Density of states near the Fermi level and defect formation energy of oxygen interstitials: calculated values

Calculations with PBE in VASP gave the density of states near the Fermi level and defect formation energy for 9 oxygen interstitials, which are tabulated below.

\begin{tabular}{lrrrr}
\hline
crystal & crystal structure & defect & DOS within 0.4 eV of the Fermi level (states/eV per atom) & defect formation energy (eV) \\
\hline
NbN & WC type & O interstitial, −0.5\% biaxial strain in the (0001) plane, cell of 37 atoms & 0.10 & 0.7 \\
WSi2 & I4/mmm & O interstitial, −2.4\% biaxial strain in the (001) plane, cell of 28 atoms & 0.21 & 3.0 \\
Al3NiCuIr & P4mm & O interstitial, cell of 25 atoms & 0.28 & -0.4 \\
YB2 & P6/mmm & O interstitial, cell of 25 atoms & 0.29 & -2.0 \\
NiPdSi2 & Pmc2\_1 & O interstitial, cell of 33 atoms & 0.29 & 0.1 \\
ZrSi & Cmcm & O interstitial, cell of 25 atoms & 0.36 & -2.0 \\
NbC & NiAs type & O interstitial, cell of 37 atoms & 0.40 & 1.1 \\
Cu2SeO & P-4m2 & O interstitial, cell of 33 atoms & 0.40 & -0.1 \\
Ni2Pd & CdI2 type & O interstitial, cell of 28 atoms & 1.45 & 0.1 \\
\hline
\end{tabular}

The density of states near the Fermi level and the defect formation energy did not follow each other in any evident way.

Neutral defects were assumed throughout. Atoms added or removed were exchanged with the pure elements when computing defect energies.